### A table of crystals of space group C2/c with their formation energy, volume per atom and net spin moment per atom outside the frozen 4f shells

In the table, 12 crystals of space group C2/c appear with their formation energy, volume per atom and net spin moment per atom outside the frozen 4f shells. Each value was calculated with PBE in VASP.

```
crystal,formation energy (eV/atom),volume per atom (Å³),"net moment per atom, without frozen 4f (μB)"
Dy2Co3Si5,-0.78,14.8,0.0
Tm2Ni2Pt7Ge3,-0.71,16.2,0.0
Dy2Co3Ge5,-0.58,16.3,0.1
TbNi8Si3,-0.57,12.3,0.0
PrFe4P6,-0.43,14.1,0.0
HoNi8Ge3,-0.40,12.9,0.0
Sm2Cr3Ge5,-0.33,18.3,0.0
ErMn8Si3,-0.32,12.7,0.3
Tb2InFe2,-0.10,20.8,0.5
DyCr2C2,-0.10,12.1,0.0
ErMn2C2,-0.07,11.5,0.6
HoFe8Pb3,0.31,16.7,1.5
```

The largest volume per atom in the table belonged to Tb2InFe2, at 20.8 Å³, while ErMn2C2 had the smallest volume per atom, at 11.5 Å³. Comparing the columns for volume per atom and net spin moment per atom outside the frozen 4f shells revealed no clear tendency in either direction. Averaged over the 3 crystals that contain iron, the volume per atom was 17.2 Å³. The remaining crystals averaged 14.1 Å³.